**Change in volume per atom, density of states near the Fermi level and distance to the site's neighbours of point defects in crystals that contain germanium**

Here are 9 point defects in crystals that contain germanium, and for each one we've got the change in volume per atom, density of states near the Fermi level and distance to the site's neighbours, computed with r2SCAN using the unnamed code.

```
crystal	crystal structure	defect	change in volume (%)	DOS within 0.4 eV of the Fermi level (states/eV per atom)	mean distance to neighbours (Å)
Si3Ge3SnC	Pmm2	B-doped, cell of 32 atoms	0.756	0.095	2.11
Si2Ge3C	P3m1	Al-doped, cell of 54 atoms	0.294	0.072	2.37
Si4Ge5Sn	R3m	Ga-doped, cell of 40 atoms	0.112	0.085	2.43
Si5Ge6Pb	P3m1	P-doped, cell of 36 atoms	-0.274	0.181	2.53
NiPdGe2	P2_1/m	6.25% Ga	-0.208	0.305	2.60
Fe3Ge	Cu3Au type	As-doped, cell of 32 atoms	0.219	0.447	2.60
WMoSi2Ge2	Amm2	Mn-doped, cell of 36 atoms	-0.606	0.196	2.62
CoPtSiGe	Pmc2_1	Ga-doped, cell of 32 atoms	1.938	0.276	2.64
Ge2Sn3	Cm	25% Si	-1.140	0.410	2.99
```

In most cases, a crystal with a higher density of states near the Fermi level also has a larger distance to the site's neighbours. One exception is As-doped Fe3Ge against Ga-doped CoPtSiGe: As-doped Fe3Ge has the higher density of states near the Fermi level (0.447 states/eV per atom versus 0.276 states/eV per atom), but its distance to the site's neighbours is smaller, 2.60 Å versus 2.64 Å.

Ge2Sn3 with 25% Si has the largest distance to the site's neighbours here, 2.99 Å. At the other end is B-doped Si3Ge3SnC, with 2.11 Å. The 6 crystals that contain silicon have a mean distance to the site's neighbours of 2.45 Å, the rest 2.73 Å.